# Films with (110) faces: ionisation energy, electron affinity and minimum direct gap

The following table gives ionisation energy, electron affinity and minimum direct gap for 8 films with (110) faces. These are calculated values, obtained with VASP 6.6.1 at the RPBE level. Relaxed structures from PBEsol served as the starting point for these calculations.

```
crystal,crystal structure,film,ionisation energy (eV),electron affinity (eV),minimum direct gap (eV)
ZrHfO4(110),I4_1/a,3.6 Å,5.9,2.2,3.801
InAs(110),zinc blende,4.3 Å,5.0,3.4,1.612
BN(110),zinc blende,5.1 Å,6.3,3.7,3.364
AlSb(110),zinc blende,13.1 Å,4.8,4.1,1.274
AlAs(110),zinc blende,14.1 Å,5.3,4.4,1.422
GaAs(110),zinc blende,6.0 Å,4.9,4.6,0.952
TiSnS4(110),Imma,10.0 Å,6.1,5.2,0.941
SnO2(110),rutile,6.8 Å,7.6,6.3,1.304
```

- The minimum direct gap ranges from 0.941 eV for TiSnS4(110) to 3.801 eV for ZrHfO4(110).
- Broadly, electron affinity and minimum direct gap move in opposite directions: where the electron affinity is larger, the minimum direct gap is usually smaller.
- This does not hold for every pair. SnO2(110) has the larger electron affinity (6.3 eV against 4.6 eV for GaAs(110)), yet its minimum direct gap is larger: 1.304 eV against 0.952 eV.